Computed density and mean nearest-neighbour distance across crystals that contain tin

Each row below is one of 10 crystals that contain tin, with its density and mean nearest-neighbour distance as calculated by the unnamed code using PBE.

\begin{tabular}{lrr}
\hline
crystal & density (g/cm³) & mean nearest-neighbour distance (Å) \\
\hline
Si10SnC (Pm) & 2.93 & 2.236 \\
SnSeO5 (Pnma) & 3.88 & 1.734 \\
Si4Ge3Sn (P3m1) & 3.98 & 2.436 \\
Sr2SnBiP2 (P4mm) & 5.21 & 2.708 \\
VGeSnC (Pmm2) & 5.53 & 2.140 \\
SrCaHgSn (I-4m2) & 6.01 & 3.423 \\
GeSn3Te4 (Pm-3m) & 6.18 & 3.160 \\
InSn (P4/mmm) & 6.98 & 3.311 \\
MgMn6Sn6 (P6/mmm) & 7.68 & 2.754 \\
In3Au2Pd2Sn (Pmm2) & 10.81 & 2.813 \\
\hline
\end{tabular}

If you sort by mean nearest-neighbour distance, SrCaHgSn comes out on top with 3.423 Å, while SnSeO5 sits at the bottom with 1.734 Å. There is a general trend in the table for the density to be higher where the mean nearest-neighbour distance is larger. The trend does not hold for SrCaHgSn and MgMn6Sn6. SrCaHgSn has a larger mean nearest-neighbour distance than MgMn6Sn6 (3.423 Å and 2.754 Å). Its density of 6.01 g/cm³ is still lower than the 7.68 g/cm³ of MgMn6Sn6.